### Calculated mean nearest-neighbour distance and density of crystals of four elements

We calculated the mean nearest-neighbour distance and density for 20 crystals of four elements using PBE+D3 in CP2K 2026.2, and the results are gathered in the table. Keep in mind that the mean atomic mass is simply worked out from the formula and is not an output of the calculations.

```
crystal       structure  mean nearest-neighbour distance (Å)  density (g/cm³)  mean atomic mass (u)
Ga2InAs2P          P3m1                               2.4642             4.95                 72.51
In6Te4Se3S2          Cm                               2.6653             5.49                100.02
In2BAsP2          I-4m2                               2.3527             4.88                 62.89
Al2B2AsN3          Pmm2                               1.6916             2.86                 24.07
MgCdSi2As4          I-4                               2.4338             4.31                 61.57
GaInBP3            P3m1                               2.2089             4.15                 48.05
GaIn5Bi5As         Pmm2                               3.0237             8.30                146.97
CdHgSeS             R3m                               2.5886             6.42                106.01
Li2H2SO5           P2_1                               1.4301             2.11                 12.80
CdCu2SnO4          C2/m                               1.9392             6.04                 52.78
CaMgCd2Cl8         P2/m                               2.6310             3.14                 47.73
NaLiBrCl            R3m                               2.7123             2.83                 36.32
GaInAsP          Pmc2_1                               2.4510             4.88                 72.61
Bi4AsTe4I          C2/m                               3.0888             7.53                154.81
Al3Ga3Sb4As2         Pc                               2.5767             4.63                 77.25
AlGaIn2O6            Cm                               1.9431             5.87                 42.23
Al3Ga2Sb4As        Imm2                               2.6299             4.57                 78.24
Si2GeSnO8          P2/m                               1.8343             5.48                 31.29
GeSnPb5C5            Cm                               2.3110             8.63                107.28
Sr6GeSnO2        P4/mmm                               2.7660             4.65                 74.91
```

- There is a general tendency for a higher density to go with a higher mean atomic mass. Do not expect it to hold for every pair.
- A case that breaks the pattern is AlGaIn2O6. Its density of 5.87 g/cm³ is higher than the 4.57 g/cm³ of Al3Ga2Sb4As, and yet its mean atomic mass, at 42.23 u, is lower than the 78.24 u of Al3Ga2Sb4As.
- Al3Ga2Sb4As is the less dense of the two even though its atoms are heavier than those of AlGaIn2O6. The reason is that they take up more room, 28.4 Å³ per atom against 11.9 Å³, and density is mean atomic mass divided by volume per atom.
- With a density of 5.49 g/cm³, In6Te4Se3S2 is close to Si2GeSnO8 at 5.48 g/cm³. Their mean atomic masses are not close, though, at 100.02 u and 31.29 u.